Table of density of states near the Fermi level and lattice parameter a for crystals of space group P4/mmm that contain arsenic

Listed below are 6 crystals of space group P4/mmm that contain arsenic with their density of states near the Fermi level and lattice parameter a. All values were computed with PBE using the unnamed code.

| crystal | DOS within 0.2 eV of the Fermi level (states/eV per atom) | a (Å) |
|---|---|---|
| BaPd2As2 | 0.4 | 4.4118 |
| KPd2As2 | 0.6 | 4.3620 |
| SrPd2As2 | 0.4 | 4.3260 |
| LaPd2As2 | 0.4 | 4.2350 |
| InPt5As | 0.2 | 4.0583 |
| ZrZn4Sb2As2 | 0.3 | 4.0124 |

Where the density of states near the Fermi level is higher, the lattice parameter a is mostly larger too. Compare KPd2As2 and BaPd2As2. The density of states near the Fermi level is higher for KPd2As2 (0.6 states/eV per atom) than for BaPd2As2 (0.4 states/eV per atom), while the lattice parameter a is smaller for KPd2As2 (4.3620 Å) than for BaPd2As2 (4.4118 Å). At the two ends of the range in density of states near the Fermi level stand KPd2As2, with 0.6 states/eV per atom, and InPt5As, with 0.2 states/eV per atom.